### Distance to the site's neighbours and gap between filled and empty levels of point defects in crystals that contain oxygen

The calculations used PBEsol in VASP and cover 8 point defects in crystals that contain oxygen. For each, the table gives the distance to the site's neighbours and gap between filled and empty levels.

```json
[
  {"crystal": "HfO2", "crystal structure": "P4_2/nmc", "defect": "25% Si, +3% biaxial strain in the (001) plane", "mean distance to neighbours (Å)": 1.697, "gap between filled and empty levels (eV)": 3.8},
  {"crystal": "Mg3ZnSn2O8", "crystal structure": "R-3m", "defect": "Ge-doped, cell of 28 atoms", "mean distance to neighbours (Å)": 1.807, "gap between filled and empty levels (eV)": 1.4},
  {"crystal": "SiO2", "crystal structure": "rutile", "defect": "25% H", "mean distance to neighbours (Å)": 1.863, "gap between filled and empty levels (eV)": 0.0},
  {"crystal": "CdTiO3", "crystal structure": "R-3", "defect": "8.33% N", "mean distance to neighbours (Å)": 1.979, "gap between filled and empty levels (eV)": 0.3},
  {"crystal": "MgZn2Cd3O6", "crystal structure": "P3m1", "defect": "16.7% Cu", "mean distance to neighbours (Å)": 2.006, "gap between filled and empty levels (eV)": 0.0},
  {"crystal": "Mg2ZnCdS2O2", "crystal structure": "Pm", "defect": "12.5% N", "mean distance to neighbours (Å)": 2.038, "gap between filled and empty levels (eV)": 0.1},
  {"crystal": "SrHfO3", "crystal structure": "Cmcm", "defect": "8.33% N", "mean distance to neighbours (Å)": 2.116, "gap between filled and empty levels (eV)": 0.0},
  {"crystal": "Mg3Zn2O5", "crystal structure": "C2/m", "defect": "Cu-doped, cell of 30 atoms", "mean distance to neighbours (Å)": 2.130, "gap between filled and empty levels (eV)": 0.0}
]
```

On the whole, the distance to the site's neighbours and the gap between filled and empty levels move in opposite directions, with a larger distance to the site's neighbours mostly matching a smaller gap between filled and empty levels. The tendency does not hold for Mg2ZnCdS2O2 with 12.5% N and SiO2 with 25% H. Although Mg2ZnCdS2O2 with 12.5% N has a larger distance to the site's neighbours, 2.038 Å compared with 1.863 Å, its gap between filled and empty levels of 0.1 eV is larger than the 0.0 eV of SiO2 with 25% H.